We calculated the minimum optical phonon frequency and maximum zone-centre phonon frequency without LO shift of 7 crystals of two elements with PBE in VASP. The table collects the results. Mean atomic masses are taken from the formulas, not from the calculations.

```
crystal    structure  min. optical phonon at Γ (cm⁻¹)  mean atomic mass (u)  max. phonon at Γ, no LO shift (cm⁻¹)
RbO             Immm                             85.3                  50.7                                   791
HfW2     cubic Laves                            127.3                 182.1                                   265
TiSi            Pnma                            166.7                  38.0                                   448
Hf2Si           R-3m                            131.3                 128.4                                   378
MnSe       NiAs type                             81.8                  67.0                                   194
SiSn3         P6_3mc                             29.0                  96.1                                   314
WO3           P6/mmm                           -282.1                  58.0                                   947
```

The minimum optical phonon frequency ranges from -282.1 cm⁻¹ for WO3 to 166.7 cm⁻¹ for TiSi. Across the table, the maximum zone-centre phonon frequency without LO shift gives no clear indication of the minimum optical phonon frequency. Phonon frequencies below zero in this table are imaginary frequencies. They indicate that the structure is not stable in this form.